Formation energy, mean nearest-neighbour distance and density of crystals of four elements

Each row gives one of 15 crystals of four elements, with the formation energy, mean nearest-neighbour distance and density calculated with PBE in CP2K 2026.2. Such calculations leave open whether all of these crystals can be made. Several are known only on paper.

\begin{tabular}{lrrrr}
\hline
crystal & structure & formation energy (eV/atom) & mean nearest-neighbour distance (Å) & density (g/cm³) \\
\hline
ScVSbP & P6\_3mc & -0.82 & 2.527 & 5.49 \\
Nb3CoPd2Ge3 & Amm2 & -0.38 & 2.517 & 9.07 \\
Ni2PdPtGe4 & Pm & -0.36 & 2.434 & 9.56 \\
Ni3Pt3SiGe2 & Pm & -0.39 & 2.395 & 12.39 \\
Cu4AgAs3S4 & Pm & -0.11 & 2.290 & 4.88 \\
SrTi2PbO6 & Amm2 & -2.73 & 2.025 & 6.34 \\
ZrHf2TiO8 & P-42m & -3.39 & 1.997 & 7.96 \\
LaYTa2O8 & P2 & -3.28 & 1.992 & 7.49 \\
Li4PdPtF12 & R-3m & -1.91 & 1.975 & 3.51 \\
Co2PdPtO4 & C2/m & -0.83 & 1.940 & 9.47 \\
LiNiBrO6 & P312 & -0.27 & 1.900 & 4.09 \\
LuYV2O8 & I-4 & -2.97 & 1.839 & 5.76 \\
SiGe2SnO8 & C2 & -1.69 & 1.734 & 3.62 \\
HfSi2GeO8 & P3 & -2.54 & 1.664 & 3.17 \\
MgTiB2O6 & R-3 & -2.63 & 1.528 & 3.31 \\
\hline
\end{tabular}

Ni3Pt3SiGe2 has the highest density in the table (12.39 g/cm³). The lowest belongs to HfSi2GeO8 (3.17 g/cm³). Crystals with a larger mean nearest-neighbour distance tend to have a higher density, though not in every case. One exception is ScVSbP. It has a larger mean nearest-neighbour distance than Co2PdPtO4, 2.527 Å against 1.940 Å, but a lower density, 5.49 g/cm³ against 9.47 g/cm³. The 4 crystals that contain platinum have a mean density of 8.73 g/cm³. The others average 5.56 g/cm³. The mean nearest-neighbour distance hardly separates LaYTa2O8 from Li4PdPtF12 (1.992 Å against 1.975 Å), while the density does (7.49 g/cm³ against 3.51 g/cm³).